Calculated values of the substitution energy, change in volume per atom and distance to the site's neighbours for 12 silicon-doped crystals are summarized below. The calculations used r2SCAN as implemented in VASP 6.6.1.

| crystal | crystal structure | defect | substitution energy (eV) | change in volume (%) | mean distance to neighbours (Å) |
|---|---|---|---|---|---|
| CuAsS | Pnma | Si-doped, cell of 24 atoms | −0.20 | −1.01 | 2.3325 |
| La2O3 | P-3m1 | Si-doped, cell of 30 atoms | 8.84 | 4.88 | 2.9693 |
| AlAs | rock salt | Si-doped, cell of 32 atoms | 1.07 | −0.28 | 2.5884 |
| SrLiSb | Pnma | Si-doped, cell of 24 atoms | 2.73 | −1.66 | 3.1819 |
| IrO2 | P4_2/mnm | Si-doped, cell of 24 atoms | −4.87 | −3.22 | 1.8260 |
| Rb3As | P6_3/mmc | Si-doped, cell of 24 atoms | 2.90 | 1.88 | 3.8272 |
| TaBiSN2 | P-6m2 | Si-doped, cell of 30 atoms | −3.42 | −1.73 | 1.7288 |
| Cr23C6 | Fm-3m | Si-doped, cell of 29 atoms | 1.82 | 3.75 | 2.2605 |
| AlBN2 | P-4m2 | Si-doped, cell of 32 atoms | 2.40 | −0.57 | 1.7424 |
| LiMgSb | half-Heusler | Si-doped, cell of 24 atoms | 2.01 | −2.19 | 2.7012 |
| BeSnAs2 | I-42d | Si-doped, cell of 32 atoms | 0.08 | −1.90 | 2.4095 |
| Ga2InP3 | P3m1 | Si-doped, cell of 24 atoms | 1.58 | 0.02 | 2.3125 |

The highest substitution energy in the table belongs to Si-doped La2O3 (8.84 eV), and the lowest to Si-doped IrO2 (−4.87 eV). A larger distance to the site's neighbours is mostly accompanied by a higher substitution energy in this set, though not in every case. Si-doped BeSnAs2 runs against this trend. Its distance to the site's neighbours is larger than that of Si-doped AlBN2 (2.4095 Å against 1.7424 Å), yet its substitution energy is lower (0.08 eV against 2.40 eV). A similar distance to the site's neighbours does not imply a similar substitution energy, as Si-doped TaBiSN2 and Si-doped AlBN2 show: 1.7288 Å and 1.7424 Å in distance to the site's neighbours, but −3.42 eV and 2.40 eV in substitution energy. Defect energies are for neutral defects, with atoms exchanged with the pure elements.